# Computed values of effective electron mass and minimum direct gap across crystals that contain chlorine

Calculations with LDA (VWN) in FLEUR MaX-R8.1 were carried out for 7 crystals that contain chlorine. The table gives the resulting effective electron mass and minimum direct gap. All calculations were performed on structures that had been relaxed beforehand with r2SCAN+D3(BJ).

```
crystal    structure  electron mass (mₑ)  minimum direct gap (eV)
La2GeCl2        R-3m               0.337                    0.420
HgCl          I4/mmm               0.568                    2.905
Zn3CdCl8        R-3m               0.338                    3.666
CuBiSCl2        Cmcm               0.407                    0.576
CuBiTeCl2       Cmcm               0.348                    1.137
Cd3Br4Cl2        P-1               0.275                    2.814
Hg2ICl          I4mm               0.317                    2.359
```

The largest effective electron mass in the table belongs to HgCl (0.568 mₑ), the smallest to Cd3Br4Cl2 (0.275 mₑ). The minimum direct gap and the effective electron mass do not appear to be related in any systematic way here.